Below are mean nearest-neighbour distance, bulk modulus and maximum zone-centre phonon frequency without LO shift of 13 crystals of space group Immm that contain oxygen. They come from SevenNet-0 calculations run in SevenNet 0.13.0.

```
crystal    mean nearest-neighbour distance (Å)  bulk modulus (GPa)  max. phonon at Γ, no LO shift (cm⁻¹)
Y2TaAs3O                                 2.477                  93                                 493.5
Y2TaP3O                                  2.422                 107                                 555.8
Sr2MnO3                                  2.213                  76                                 436.4
Zr2NbO6                                  2.192                 209                                 534.8
ZrNb2O6                                  2.174                 204                                 520.8
Hf2TiO6                                  2.134                 233                                 658.0
Mg4CdO5                                  2.118                 148                                 583.3
ZrHf3O8                                  2.098                 192                                 733.6
TiNbV2O8                                 1.979                 222                                 689.8
SiGe2SnO8                                1.865                 197                                 818.3
HfSi2SnO8                                1.853                 245                                 871.2
HfSi2GeO8                                1.842                 254                                 922.3
TiSi2SnO8                                1.841                 231                                 854.0
```

The highest bulk modulus belongs to HfSi2GeO8. The lowest belongs to Sr2MnO3. The maximum zone-centre phonon frequency without LO shift and the bulk modulus tend to rise together.

One exception involves Mg4CdO5 and ZrNb2O6. Of the two, Mg4CdO5 has the higher maximum zone-centre phonon frequency without LO shift, 583.3 cm⁻¹ to 520.8 cm⁻¹. Its bulk modulus, at 148 GPa, is lower than the 204 GPa of ZrNb2O6. ZrHf3O8 likewise runs against the tendency when compared with Zr2NbO6. The maximum zone-centre phonon frequency without LO shift of ZrHf3O8 is 733.6 cm⁻¹, which is higher than the 534.8 cm⁻¹ of Zr2NbO6. Its bulk modulus, however, is 192 GPa and thus lower than 209 GPa.